**Crystals of space group P2_1/c: calculated volume per atom and effective hole mass**

I calculated the volume per atom and effective hole mass of 12 crystals of space group P2_1/c with LDA in VASP and list the results in the table below.

```
crystal    volume per atom (Å³)  hole mass (mₑ)
SiSe2O6                    12.4             2.7
CaLa2HfO6                  13.8             2.7
SiS2O6                     11.7             2.4
SrLa2HfO6                  14.6             2.0
WAs2O7                     13.6             2.0
ZrHfO4                     12.3             1.9
LaTaO4                     13.1             1.8
Mn2P2O7                    10.9             1.6
SiTe2O6                    13.0             1.6
Ba3Sn2As4                  31.5             1.1
Ca2ZnWO6                   11.2             0.8
SrSnS2                     24.6             0.2
```

Within this table, the effective hole mass and the volume per atom appear to be unrelated.